These 12 point defects in crystals that contain nitrogen are listed with their outward shift of the neighbours, defect formation energy and maximum shift of a host atom, which we calculated with PET-OMat-S in UPET.

```
crystal	crystal structure	defect	mean outward shift of neighbours (Å)	defect formation energy (eV)	max. shift of a host atom (Å)
AlIn3N4	R3m	Al-on-In antisite (site 3 of 3), cell of 32 atoms	-0.2	-2.7	0.24
GaAlN2	P3m1	Al-on-Ga antisite, −2% biaxial strain in the (0001) plane, cell of 36 atoms	-0.1	-2.0	0.06
TaW2Mo2N5	P3m1	W vacancy (site 1 of 2), cell of 39 atoms	0.0	-1.3	0.17
ZrHfTiN3	P3m1	Zr-on-Ti antisite, cell of 24 atoms	0.0	0.0	0.06
HfMoN2	P-6m2	Hf vacancy, cell of 31 atoms	0.1	0.8	0.57
Nb2CN	P-3m1	C-on-N antisite, +2% biaxial strain in the (0001) plane, cell of 36 atoms	0.0	1.2	0.02
Zr6CN5	Cmmm	C-on-N antisite (site 2 of 3), cell of 24 atoms	0.0	1.6	0.02
YSc2InN4	Pmm2	N vacancy (site 2 of 4), cell of 31 atoms	0.0	2.0	0.11
GaInAsN	P3m1	Ga vacancy, cell of 35 atoms	0.1	2.9	0.45
ZrTiN2	P-6m2	Zr vacancy, cell of 35 atoms	0.1	3.6	0.09
Nb3CN2	P-6m2	Nb vacancy (next to 3 C and 3 N), cell of 23 atoms	0.1	5.0	0.14
ScInN2	R-3m	Sc vacancy, cell of 27 atoms	0.2	8.2	0.18
```

The highest defect formation energy belongs to the Sc vacancy in ScInN2, at 8.2 eV, and the lowest defect formation energy to the Al-on-In antisite in AlIn3N4, at -2.7 eV. Sort by defect formation energy and the outward shift of the neighbours mostly climbs along, though a few crystals step out of line. Compare the N vacancy in YSc2InN4 and the Hf vacancy in HfMoN2. The defect formation energy of the N vacancy in YSc2InN4 is higher (2.0 eV against 0.8 eV), but its outward shift of the neighbours is smaller (0.0 Å against 0.1 Å).

Each defect is neutral, and the energies count atoms as exchanged with the pure elements.